The table lists the volume per atom, minimum optical phonon frequency and density of 13 crystals of space group R3m, calculated with PET-OMat-S in UPET. Unlike the other columns, the mean atomic mass requires no calculation beyond the formula.

| crystal | volume per atom (Å³) | mean atomic mass (u) | min. optical phonon at Γ (cm⁻¹) | density (g/cm³) |
|---|---|---|---|---|
| Ti3Ru7W3 | 15.233 | 107.89 | -83.14 | 11.8 |
| HfTiN2 | 13.481 | 63.59 | 139.68 | 7.8 |
| HfTi3C3N | 10.661 | 46.52 | 113.31 | 7.2 |
| ZrMoSiC | 14.603 | 56.82 | 150.21 | 6.5 |
| Co2NiPtSi8 | 13.774 | 49.69 | 54.12 | 6.0 |
| InAlN2 | 13.247 | 42.45 | 143.60 | 5.3 |
| LiCoSeO | 12.615 | 40.21 | 170.57 | 5.3 |
| Zn3Cd2Te2S3 | 26.199 | 77.23 | 28.50 | 4.9 |
| Al2In3Sb2As3 | 29.794 | 86.67 | 28.40 | 4.8 |
| MgRuAs2 | 23.678 | 68.80 | 22.61 | 4.8 |
| Al5CoNi | 14.092 | 36.08 | 59.81 | 4.3 |
| VAlC2 | 11.990 | 25.49 | 189.72 | 3.5 |
| Si7Sn | 22.087 | 39.41 | 58.91 | 3.0 |

The largest volume per atom belongs to Al2In3Sb2As3 (29.794 Å³), the smallest to HfTi3C3N (10.661 Å³). A higher minimum optical phonon frequency tends to go with a smaller volume per atom in this table. The tendency does not hold between ZrMoSiC and HfTi3C3N: the minimum optical phonon frequency is 150.21 cm⁻¹ for ZrMoSiC and 113.31 cm⁻¹ for HfTi3C3N, but the volume per atom is 14.603 Å³ for ZrMoSiC and 10.661 Å³ for HfTi3C3N, so ZrMoSiC has the larger volume per atom. Among the 3 crystals that contain carbon, the mean volume per atom is 12.418 Å³, against 18.420 Å³ for all other entries. The table lists negative phonon frequencies where they occur. A negative value stands for an imaginary frequency, and an imaginary frequency means the structure is not stable in this form.